Listed in the table are the distance to the site's neighbours and change in volume per atom of 15 point defects in crystals that contain silicon, computed with PET-OMat-S using the UPET code.

| crystal | crystal structure | defect | mean distance to neighbours (Å) | change in volume (%) |
|---|---|---|---|---|
| SiGe | zinc blende | 3.7% C | 2.04 | -2.525 |
| Si3N4 | I-43d | B-doped, cell of 28 atoms | 1.62 | -2.350 |
| ZrTi3Si4 | Pm | 8.33% V | 2.67 | -0.680 |
| Si2GeSn | Pm | In-doped, +1.5% biaxial strain in the (010) plane, cell of 32 atoms | 2.60 | -0.277 |
| Sr2Ni2SiGe | Pmm2 | Ga-doped, cell of 24 atoms | 2.45 | 0.377 |
| Si2Ge3Sn | Pmn2_1 | Al-doped, cell of 24 atoms | 2.48 | 0.796 |
| SiGe3O8 | P2/m | 6.25% N | 1.89 | 0.845 |
| SiGeSn2 | P3m1 | 6.25% Bi | 2.91 | 1.007 |
| HfSiO4 | I4_1/amd | V-doped, cell of 48 atoms | 1.79 | 1.387 |
| Zr3Ti5Si8 | Pm | 20% Ag | 2.75 | 1.755 |
| WSi2 | I4/mmm | 25% Ni, −3.6% biaxial strain in the (001) plane | 2.61 | 1.994 |
| LaMg4Si3 | P4/mmm | Sb-doped, cell of 32 atoms | 2.90 | 2.210 |
| NbSiC2 | R3m | P-doped, cell of 28 atoms | 2.36 | 2.688 |
| TiSiC2 | P3m1 | P-doped, cell of 36 atoms | 2.28 | 3.249 |
| SiO2 | P3_221 | Re-doped, cell of 27 atoms | 1.88 | 5.060 |

In this table the distance to the site's neighbours and the change in volume per atom show no clear relation to each other. If we separate out the 3 crystals that contain oxygen, their change in volume per atom averages 2.431 %, against 0.687 % for the others.